We have now completed r2SCAN calculations in VASP 6.6.1 for 10 elemental crystals, and the table below gives the resulting density of states near the Fermi level and volume per atom for each of them.

| crystal | structure | DOS within 0.2 eV of the Fermi level (states/eV per atom) | volume per atom (Å³) |
|---|---|---|---|
| Bi | R-3m | 0.072 | 36.614 |
| In | hcp | 0.461 | 26.492 |
| Al | Ia-3 | 0.637 | 23.628 |
| Se | Pm-3m | 0.468 | 22.288 |
| Li | bcc | 0.438 | 21.065 |
| Al | I4_1/amd | 0.455 | 18.710 |
| Ga | I-43d | 0.380 | 17.915 |
| Au | fcc | 0.271 | 17.557 |
| Mo | Fddd | 0.691 | 15.976 |
| Zn | I-43d | 0.310 | 15.278 |

The volume per atom ranges from 15.278 Å³ for Zn up to 36.614 Å³ for Bi. Within this set, the density of states near the Fermi level does not follow the volume per atom in any recognisable way.